This memo collects calculated band gap and volume per atom for 13 crystals of three elements. The calculations were run with r2SCAN+D3(BJ) in VASP 6.6.1.

| crystal | band gap (eV) | volume per atom (Å³) |
|---|---|---|
| In2TeSe (Pmn2_1) | 0.727 | 32.86 |
| SnTeS (P6_3mc) | 0.000 | 26.31 |
| SiSeS (Ima2) | 2.571 | 26.17 |
| GeAsSe (Pnna) | 1.885 | 25.63 |
| AlIn3P4 (R3m) | 1.576 | 24.02 |
| Al2TeSe2 (R-3m) | 0.000 | 23.14 |
| HfSn3S8 (P-4m2) | 0.000 | 22.44 |
| TaMo3Se8 (P-6m2) | 0.000 | 20.88 |
| VW3Se8 (Imm2) | 0.000 | 20.34 |
| VMo3Se8 (Pmm2) | 0.000 | 20.27 |
| ReW3S8 (P-6m2) | 0.000 | 17.93 |
| ReMo3S8 (Imm2) | 0.000 | 17.82 |
| PHF2 (P2_12_12_1) | 3.404 | 12.20 |

At the upper end of the volume per atom values is In2TeSe, with 32.86 Å³. At the lower end is PHF2, with 12.20 Å³. No consistent pattern links the band gap to the volume per atom here. The mean volume per atom is 27.44 Å³ for the 3 crystals that contain tellurium, and 20.77 Å³ for all the others.